### Formation energy and band gap of crystals of three elements

Using Quantum ESPRESSO 7.5 with PBEsol+D3(BJ), we computed the formation energy and band gap of 6 crystals of three elements. The results are listed in the table.

```
crystal,structure,formation energy (eV/atom),band gap (eV)
BeAuSb,P6_3mc,0.0963,0.0
Mg3SbAs,Cmme,-0.3085,0.0
B2PN,Cm,-0.4385,0.0
CaLiH3,cubic perovskite,-0.6296,1.0
BaLiH3,cubic perovskite,-0.6624,2.2
Zn4Se3S,P-43m,-0.6631,1.5
```

When the crystals were compared, those with a higher formation energy mostly had a smaller band gap. The trend was broken by BaLiH3 and Zn4Se3S: although the formation energy of BaLiH3 (−0.6624 eV/atom) was higher than that of Zn4Se3S (−0.6631 eV/atom), its band gap (2.2 eV) was larger than that of Zn4Se3S (1.5 eV).